We calculated the density of states near the Fermi level and Fermi velocity of 14 crystals that contain ruthenium. The method was r2SCAN, and the program was VASP. The crystal structures were relaxed beforehand with PBE. Unlike the other columns, the mean atomic mass follows directly from the formula.

\begin{tabular}{lrrrr}
\hline
crystal & structure & mean atomic mass (u) & DOS within 0.2 eV of the Fermi level (states/eV per atom) & mean Fermi velocity (×10⁵ m/s) \\
\hline
Pt2Ru & Immm & 163.74 & 1.532 & 3.5 \\
NiPtRu2 & P2/m & 113.98 & 1.446 & 3.2 \\
AgRu & WC type & 104.47 & 0.664 & 6.0 \\
AlRuW & P3m1 & 103.96 & 0.718 & 4.1 \\
RhRu2 & CdI2 type & 101.68 & 1.045 & 5.4 \\
RuMo & WC type & 98.51 & 0.862 & 5.2 \\
CoAg2Ru & Heusler & 93.94 & 0.939 & 3.2 \\
NiCuRu & I4mm & 74.44 & 1.199 & 2.9 \\
Ti2RuMo & P2/m & 73.19 & 1.045 & 3.7 \\
CoNiRu & Imm2 & 72.90 & 1.215 & 2.5 \\
Ti2MnRu & P4/mmm & 62.94 & 0.498 & 4.8 \\
VRuSi & half-Heusler & 60.03 & 1.458 & 2.4 \\
LiZn2Ru & Heusler & 59.69 & 0.415 & 5.6 \\
RuMoN2 & R-3m & 56.26 & 0.728 & 4.5 \\
\hline
\end{tabular}

Of all crystals here, Pt2Ru has the highest density of states near the Fermi level. Its value is 1.532 states/eV per atom. The lowest density of states near the Fermi level belongs to LiZn2Ru, with 0.415 states/eV per atom. The table shows a trend. When the Fermi velocity is higher, the density of states near the Fermi level is mostly lower. Compare RhRu2 and AlRuW: Fermi velocity 5.4 ×10⁵ m/s and 4.1 ×10⁵ m/s, density of states near the Fermi level 1.045 states/eV per atom and 0.718 states/eV per atom. Here the crystal with the higher Fermi velocity has the higher density of states near the Fermi level, against the trend. Split the table in two. The 3 crystals that contain nickel have a mean density of states near the Fermi level of 1.287 states/eV per atom. The remaining ones average 0.900 states/eV per atom.